Here we look at 9 crystals of space group C2/m that contain gold. Their formation energy and density of states near the Fermi level were calculated with PBE in GPAW 26.7.0 and are given in the table. We list the mean atomic mass for reference. It is worked out from the formula, not from the calculations.

```
crystal,formation energy (eV/atom),DOS within 0.2 eV of the Fermi level (states/eV per atom),mean atomic mass (u)
Ca6MgAu,-0.1716,1.152,57.72
Ca6AlAu,-0.2041,1.016,58.05
Ca6InAu,-0.2861,1.013,69.03
Ca6GaAu,-0.2751,0.997,63.40
Zr6CuAu2,-0.3392,0.585,111.65
InAuSn,-0.1240,0.375,143.50
CuAu3Sn4,-0.1549,0.344,141.16
CuAu4,-0.0112,0.284,170.29
AgAu5,-0.0267,0.265,182.12
```

Crystals with a higher density of states near the Fermi level mostly have a lower mean atomic mass. Not every pair fits. Ca6InAu has a density of states near the Fermi level of 1.013 states/eV per atom and Ca6GaAu one of 0.997 states/eV per atom, so the density of states near the Fermi level of Ca6InAu is higher, but the mean atomic mass of Ca6InAu is higher: 69.03 u, compared with 63.40 u for Ca6GaAu. Taking only the 4 crystals that contain calcium, we get a mean density of states near the Fermi level of 1.044 states/eV per atom. The other crystals give 0.371 states/eV per atom.